# Computed elastic constant C33, mean nearest-neighbour distance and elastic constant C44 for crystals of three elements

The table covers 6 crystals of three elements. Their elastic constant C33, mean nearest-neighbour distance and elastic constant C44 were obtained from calculations with PET-OMat-S+D3(BJ) in UPET 0.3.1.

| crystal | structure | C33 (GPa) | mean nearest-neighbour distance (Å) | C44 (GPa) |
|---|---|---|---|---|
| ZrSi5N8 | I-4 | 247.31 | 1.757 | 114.8 |
| InBN2 | P-4m2 | 403.47 | 1.781 | 116.3 |
| CaMg2S3 | P-3m1 | 141.87 | 2.629 | 55.4 |
| Cd5Te4Se | I-4 | 50.60 | 2.742 | 18.2 |
| BiSbSe2 | P3m1 | 43.28 | 2.889 | 24.8 |
| Bi3Te2Se | P-3m1 | 48.56 | 3.031 | 28.4 |

- Elastic constant C33 and mean nearest-neighbour distance mostly move in opposite directions in this set.
- InBN2 and ZrSi5N8 do not follow this: InBN2 has the higher elastic constant C33 (403.47 GPa against 247.31 GPa), but its mean nearest-neighbour distance is larger (1.781 Å against 1.757 Å).
- Bi3Te2Se has the largest mean nearest-neighbour distance in the table (3.031 Å), and ZrSi5N8 has the smallest mean nearest-neighbour distance (1.757 Å).